**Computed work function, mean nearest-neighbour distance and surface energy of films with (110) faces**

We calculated work function, mean nearest-neighbour distance and surface energy for 13 films with (110) faces. The runs used r2SCAN in the unnamed plane-wave code. Results are in the table.

```
crystal          crystal structure    film  work function (eV)  mean nearest-neighbour distance (Å)  surface energy (J/m²)
Ru(110)                        fcc   4.0 Å                4.36                                2.494                    3.0
Ti2N(110)                 I4_1/amd  10.2 Å                3.24                                2.008                    2.9
V(110)                         bcc   8.4 Å                4.90                                2.466                    2.6
ZrRu(110)                CsCl type   4.6 Å                4.05                                2.644                    2.1
Hf2AlPt2Sb(110)              I-42d   8.8 Å                4.11                                2.603                    1.9
Y4HfN5(110)                   I4/m  16.0 Å                1.89                                2.289                    1.9
TiAl(110)                   P4/mmm   4.0 Å                4.01                                2.726                    1.8
Ti4Al5Ag(110)               P4/mmm   6.0 Å                4.16                                2.770                    1.7
Th(110)                        fcc   7.0 Å                3.17                                3.461                    1.3
MgTi(110)                CsCl type   9.4 Å                3.67                                2.782                    1.2
Au(110)                        fcc  22.9 Å                5.00                                2.874                    1.1
LaInCu2(110)               Heusler   9.6 Å                2.95                                2.770                    1.0
CuSe(110)              zinc blende   3.8 Å                5.83                                2.272                    0.5
```

In this table the work function and the mean nearest-neighbour distance show no clear relation. The work function ranges from 1.89 eV for Y4HfN5(110) to 5.83 eV for CuSe(110).